**Computed distance to the site's neighbours and change in volume per atom for a set of point defects in crystals that contain arsenic**

This table contains 16 point defects in crystals that contain arsenic. Their distance to the site's neighbours and change in volume per atom were not taken from experiment but calculated with GFN1-xTB in tblite.

```
crystal     crystal structure                                                               defect  mean distance to neighbours (Å)  change in volume (%)
AlGa3InAs5               Imm2                                                               20% Si                            2.508                 1.813
Al2GaAs2P                P3m1                                           Te-doped, cell of 24 atoms                            2.620                 3.861
Al5Ga2As7                  C2                                           Mg-doped, cell of 28 atoms                            2.514                -0.087
Ga4As3P                  Amm2  Se-doped, −1.5% biaxial strain in the (001) plane, cell of 32 atoms                            2.556                 1.455
B3AsN2                   P3m1                                            S-doped, cell of 24 atoms                            1.969                 0.006
In5As2P3                 Imm2                                                               10% Zn                            2.514                -0.992
Al4As3P                  Amm2                                                              5.56% C                            2.050                -2.196
In5As4P                    Cm                                                               20% Zn                            2.518                -2.114
Al5GaAs3P3                 Cm                                           Se-doped, cell of 24 atoms                            2.550                 3.252
AlIn2AsP2                P3m1                                           Mg-doped, cell of 24 atoms                            2.530                 0.994
AlGa2As2P               I-4m2                                           Zn-doped, cell of 30 atoms                            2.548                 0.867
GaAs                 wurtzite                                                              5.56% C                            2.144                -3.780
Al3As2P                  P3m1                                           Ge-doped, cell of 24 atoms                            2.588                 1.389
Al3BAs4                  Amm2                                           Zn-doped, cell of 32 atoms                            2.619                 2.998
Al2In5AsP6               Imm2                                           Hg-doped, cell of 28 atoms                            2.642                 1.156
AlGa2AsP2                P3m1                                           Ge-doped, cell of 24 atoms                            2.551                 1.566
```

A tendency is seen for the distance to the site's neighbours to be larger where the change in volume per atom is larger. Against this tendency, the distance to the site's neighbours of Se-doped Al5GaAs3P3 (2.550 Å) is smaller than that of Hg-doped Al2In5AsP6 (2.642 Å), even though the change in volume per atom of Se-doped Al5GaAs3P3 (3.252 %) is larger than that of Hg-doped Al2In5AsP6 (1.156 %). The distance to the site's neighbours ranges from 1.969 Å for S-doped B3AsN2 to 2.642 Å for Hg-doped Al2In5AsP6.